### Densities of states near the Fermi level of crystals that contain selenium

The table below gives the densities of states near the Fermi level of 7 crystals that contain selenium, calculated with SCAN in VASP 6.6.1. The geometries used here are not relaxed with the same method as the properties. They come from an earlier relaxation with rev-vdW-DF2. Of the quantities tabulated, only the mean atomic mass is obtained from the formula rather than calculated.

| crystal | structure | mean atomic mass (u) | DOS within 0.2 eV of the Fermi level (states/eV per atom) |
|---|---|---|---|
| Al4Se3 | R-3m | 49.26 | 0.34 |
| TaMoSe2S2 | P-6m2 | 83.16 | 0.47 |
| NbMoSnSe6 | P3m1 | 86.82 | 0.40 |
| MoSnSe4 | P2/m | 88.42 | 0.49 |
| HfMoTeSe3 | P3m1 | 106.49 | 0.32 |
| ZrWTeSe3 | P3m1 | 106.60 | 0.34 |
| TaMoTe2Se2 | P-6m2 | 115.01 | 0.78 |

Within this set, knowing the mean atomic mass of a crystal says little about its density of states near the Fermi level. At 0.78 states/eV per atom, the density of states near the Fermi level of TaMoTe2Se2 exceeds that of every other entry, and at 0.32 states/eV per atom, the density of states near the Fermi level of HfMoTeSe3 is below all the rest.